Calculations with PBE in VASP provide the volume per atom, density and density of states near the Fermi level of the 9 crystals that contain silicon compiled below.

| crystal | structure | volume per atom (Å³) | density (g/cm³) | DOS within 0.2 eV of the Fermi level (states/eV per atom) |
|---|---|---|---|---|
| LiGa2AgSi2 | P-3m1 | 17.88 | 4.8 | 0.21 |
| PdPt2RuSi4 | Pm | 14.90 | 9.9 | 0.28 |
| NiRuSi4 | P4/mmm | 14.25 | 5.3 | 0.35 |
| TiPd2PtSi4 | Pm | 15.24 | 7.7 | 0.55 |
| Ni3Ir3Si2Ge | P-6 | 12.82 | 12.7 | 0.56 |
| YNi2Si2 | I4/mmm | 15.04 | 5.8 | 0.62 |
| Ti2Ni2Si3Ge | Pm | 14.11 | 5.4 | 0.63 |
| Co2Si | P6_3/mmc | 10.67 | 7.6 | 0.93 |
| TiPdRu2Si2 | P-6m2 | 14.08 | 8.1 | 0.97 |

- The data show a tendency for the volume per atom to be smaller in crystals whose density of states near the Fermi level is higher.
- TiPd2PtSi4 and PdPt2RuSi4 depart from this tendency. TiPd2PtSi4 has the higher density of states near the Fermi level (0.55 states/eV per atom against 0.28 states/eV per atom), yet its volume per atom (15.24 Å³) is larger than that of PdPt2RuSi4 (14.90 Å³).
- LiGa2AgSi2 has the largest volume per atom in the table (17.88 Å³), and Co2Si the smallest volume per atom (10.67 Å³).

PBE usually gives volumes slightly larger than measured, and hence densities slightly too low.